**Screening of crystals of space group P4/nmm: band gap, mean nearest-neighbour distance and density**

The table below lists the band gap, mean nearest-neighbour distance and density of 14 crystals of space group P4/nmm, calculated with PBE+D3(BJ) in the unnamed code. It should be added that the mean atomic mass follows from the formula alone and is not an outcome of the calculations. It is known that PBE+D3(BJ) usually gives band gaps smaller than those measured. It should be kept in mind that such calculations do not show whether every one of these crystals can be synthesised. Some are known only on paper.

| crystal | mean atomic mass (u) | band gap (eV) | mean nearest-neighbour distance (Å) | density (g/cm³) |
|---|---|---|---|---|
| NaHO | 13.33 | 3.46 | 1.429 | 2.14 |
| CaHBr | 40.33 | 3.86 | 2.532 | 3.53 |
| CoS | 45.50 | 0.00 | 2.167 | 5.01 |
| CuSnO2 | 53.56 | 0.00 | 2.021 | 6.17 |
| BaSnF4 | 55.34 | 3.56 | 2.343 | 5.23 |
| CdSnO2 | 65.78 | 1.02 | 2.232 | 6.74 |
| CaBiS2F | 66.44 | 0.80 | 2.510 | 5.21 |
| SrIF | 77.84 | 4.39 | 2.811 | 4.92 |
| LaBiS2O | 85.60 | 0.88 | 2.521 | 6.32 |
| LuBiS2O | 92.81 | 0.85 | 2.450 | 7.46 |
| ZrGeTe | 97.15 | 0.00 | 2.846 | 7.65 |
| Bi2S2O | 99.62 | 0.89 | 2.508 | 7.65 |
| GaBi | 139.35 | 0.00 | 2.948 | 8.93 |
| InBi | 161.90 | 0.00 | 3.134 | 9.12 |

For most pairs of crystals in the table, the one with the higher mean atomic mass also has the larger mean nearest-neighbour distance. CdSnO2 and CaHBr go against this tendency. CdSnO2 has the higher mean atomic mass of the two (65.78 u against 40.33 u). Yet its mean nearest-neighbour distance is smaller: 2.232 Å against 2.532 Å. Among the crystals in the table, InBi has the largest mean nearest-neighbour distance, at 3.134 Å, and NaHO has the smallest mean nearest-neighbour distance, at 1.429 Å.